## A table of change in volume per atom, distance to the site's neighbours and maximum gap near the Fermi level for point defects in crystals that contain selenium

The table below lists the change in volume per atom, distance to the site's neighbours and maximum gap near the Fermi level of 14 point defects in crystals that contain selenium. All values were calculated with PBE in VASP.

```
crystal,crystal structure,defect,change in volume (%),mean distance to neighbours (Å),max. gap near the Fermi level (eV)
AgSbTeSe,P3m1,"Cl-doped, −2% biaxial strain in the (0001) plane, cell of 36 atoms",1.67,3.13,0.2
Cd2TeSe,Cm,11.1% Sb,0.93,2.79,0.3
Zn2SeS,P3m1,16.7% Cl,1.62,2.69,0.4
Sn2SeS3,Ima2,"Ga-doped, cell of 24 atoms",-2.81,2.57,0.4
Bi2SeO2,I4/mmm,"Cl-doped, cell of 25 atoms",0.69,3.60,0.5
MgZnSe2,P-4m2,25% Fe,-1.94,2.48,0.5
Zn4Te2SeS,Amm2,6.25% Cu,-0.89,2.50,0.6
BaTiH2Se2,Pmm2,"Cl-doped, cell of 24 atoms",0.45,2.95,0.7
Al4Te2SeS,Pm,"As-doped, cell of 32 atoms",1.19,2.46,1.1
GeSnSe4,I-4,"Ga-doped, cell of 30 atoms",-3.19,2.45,1.3
KNaSe,half-Heusler,25% Sr,3.33,3.01,1.5
Cd2SeSO8,Pm,"Ag-doped, cell of 24 atoms",-0.29,2.40,1.6
MgZnSeS,Pmm2,"Cu-doped, cell of 32 atoms",-0.50,2.40,1.7
Be4Se3S,P-43m,"As-doped, cell of 32 atoms",1.05,2.23,2.2
```

In this table, a larger maximum gap near the Fermi level mostly comes with a smaller distance to the site's neighbours. We should read this as a tendency, since not every pair of crystals follows it. KNaSe with 25% Sr does not follow this pattern. Its maximum gap near the Fermi level of 1.5 eV is larger than the 0.5 eV of MgZnSe2 with 25% Fe, yet its distance to the site's neighbours, 3.01 Å, is larger than that of MgZnSe2 with 25% Fe (2.48 Å).